Below are 12 point defects in crystals that contain gallium with their maximum gap near the Fermi level and change in volume per atom. All values were calculated with r2SCAN using GPAW.

```
crystal    crystal structure                      defect  max. gap near the Fermi level (eV)  change in volume (%)
GaB5As6                 Pmm2  Zn-doped, cell of 24 atoms                               0.544                 3.777
AlGa4As5                 I-4  Pb-doped, cell of 40 atoms                               0.805                 2.446
Al2GaAs3                P3m1  Hg-doped, cell of 24 atoms                               1.224                 1.631
Al3Ga4As7                R3m  Bi-doped, cell of 42 atoms                               0.964                 1.571
Al2GaAs2P                 Pm  Se-doped, cell of 24 atoms                               1.562                 1.283
AlGa3Sb4                Pmm2  Te-doped, cell of 32 atoms                               0.621                 1.264
SrGaSiH                 P3m1  Ge-doped, cell of 36 atoms                               0.578                -0.070
GaAs             zinc blende  Fe-doped, cell of 32 atoms                               0.419                -0.101
AlGa2As3              P6_3mc  Zn-doped, cell of 36 atoms                               1.106                -0.231
Al3Ga2As5                R3m  Zn-doped, cell of 30 atoms                               1.325                -0.245
Ga6SbAs5                  R3                      20% Si                               0.336                -0.544
GaAlP2                    Cm                      25% Ni                               1.086                -2.877
```

Knowing the maximum gap near the Fermi level of a crystal in this table says little about its change in volume per atom. Maximum gap near the Fermi level ranges from 0.336 eV for Ga6SbAs5 with 20% Si to 1.562 eV for Se-doped Al2GaAs2P.